## Net spin moment per atom and density of states near the Fermi level of crystals of three elements

Using the unnamed code with r2SCAN, the net spin moment per atom and density of states near the Fermi level were calculated for 10 crystals of three elements, and the results are collected in the table below.

```json
[
  {"crystal": "MnNi4Ge3", "structure": "Im-3m", "net moment per atom (μB)": 0.560, "DOS within 0.2 eV of the Fermi level (states/eV per atom)": 0.39},
  {"crystal": "V2AlFe3", "structure": "P4/mmm", "net moment per atom (μB)": 0.174, "DOS within 0.2 eV of the Fermi level (states/eV per atom)": 0.58},
  {"crystal": "Al2Co3Cu3", "structure": "R-3m", "net moment per atom (μB)": 0.499, "DOS within 0.2 eV of the Fermi level (states/eV per atom)": 0.64},
  {"crystal": "Mn3AlIr4", "structure": "Im-3m", "net moment per atom (μB)": 1.501, "DOS within 0.2 eV of the Fermi level (states/eV per atom)": 0.62},
  {"crystal": "Al2CoAg", "structure": "P4/mmm", "net moment per atom (μB)": 0.161, "DOS within 0.2 eV of the Fermi level (states/eV per atom)": 0.23},
  {"crystal": "Na2OsBr6", "structure": "Fm-3m", "net moment per atom (μB)": 0.222, "DOS within 0.2 eV of the Fermi level (states/eV per atom)": 0.51},
  {"crystal": "TiNbCo4", "structure": "F-43m", "net moment per atom (μB)": 0.893, "DOS within 0.2 eV of the Fermi level (states/eV per atom)": 1.08},
  {"crystal": "Ti4Al3Ru", "structure": "Im-3m", "net moment per atom (μB)": 0.330, "DOS within 0.2 eV of the Fermi level (states/eV per atom)": 0.61},
  {"crystal": "V3InN4", "structure": "Pm-3m", "net moment per atom (μB)": 0.658, "DOS within 0.2 eV of the Fermi level (states/eV per atom)": 0.67},
  {"crystal": "FeNi2Ge", "structure": "P4/mmm", "net moment per atom (μB)": 0.827, "DOS within 0.2 eV of the Fermi level (states/eV per atom)": 0.60}
]
```

Looking at the net spin moment per atom, the two ends of the range are Mn3AlIr4 with 1.501 μB and Al2CoAg with 0.161 μB. As a rough trend, the density of states near the Fermi level is higher for crystals whose net spin moment per atom is larger. FeNi2Ge departs from this tendency: its net spin moment per atom is larger than that of Al2Co3Cu3 (0.827 μB against 0.499 μB), yet its density of states near the Fermi level is lower (0.60 states/eV per atom against 0.64 states/eV per atom).